**Table: mean nearest-neighbour distance and elastic constant C13 of crystals of space group R3m**

You'll find 6 crystals of space group R3m listed below together with their mean nearest-neighbour distance and elastic constant C13, each calculated with r2SCAN+D3(BJ) using VASP.

| crystal | mean nearest-neighbour distance (Å) | C13 (GPa) |
|---|---|---|
| BiSbSe3 | 2.8569 | 19.65 |
| BiSbTe3 | 3.0598 | 19.06 |
| In2TeSe | 2.7419 | 10.56 |
| Ga2TeSe | 2.4962 | 9.98 |
| Al2TeSe | 2.5443 | 8.14 |
| TeCO | 1.4182 | 2.51 |

- BiSbTe3 has the largest mean nearest-neighbour distance in the table, at 3.0598 Å, and TeCO the smallest, at 1.4182 Å.
- On the whole, crystals with a larger mean nearest-neighbour distance also have a higher elastic constant C13, though not without exceptions.
- Take BiSbTe3 and BiSbSe3, which do not fit: the mean nearest-neighbour distance of BiSbTe3 is larger (3.0598 Å, against 2.8569 Å for BiSbSe3), whilst its elastic constant C13 is lower (19.06 GPa, against 19.65 GPa).
- The series Al2TeSe 2.5443 Å, Ga2TeSe 2.4962 Å, In2TeSe 2.7419 Å shows no consistent trend in mean nearest-neighbour distance down the group.